For 9 crystals of two elements, the density and volume per atom were calculated with MS2 using VASP 6.6.1, and the results are collected in the table below. Unlike the other columns, the mean atomic mass was not calculated. It is fixed by the formula of each crystal.

```
crystal    structure  mean atomic mass (u)  density (g/cm³)  volume per atom (Å³)
MoSe2       P6_3/mmc                 84.63              6.5                 21.62
ZnS         wurtzite                 48.72              4.1                 19.56
WC           WC type                 97.93             15.7                 10.38
BAs      zinc blende                 42.87              5.2                 13.63
InPd       CsCl type                110.62             10.7                 17.14
Mn3Sb     Cu3Au type                 71.64              8.9                 13.34
KCl        rock salt                 37.27              2.0                 31.15
TaS2       CdI2 type                 81.69              6.6                 20.46
CuPd            R-3m                 84.98             10.8                 13.05
```

KCl has the largest volume per atom in the table, at 31.15 Å³, whereas the smallest volume per atom belongs to WC, at 10.38 Å³. If the crystals are compared in pairs, the one with the higher density usually has the smaller volume per atom. MoSe2 and ZnS go against this tendency. The density is higher for MoSe2 (6.5 g/cm³) than for ZnS (4.1 g/cm³), whereas the volume per atom of MoSe2, 21.62 Å³, is larger than that of ZnS, 19.56 Å³. Why is MoSe2 denser than ZnS despite its larger volume per atom? Its atoms are heavier on average, 84.63 u compared with 48.72 u, and density is the mean atomic mass divided by the volume per atom.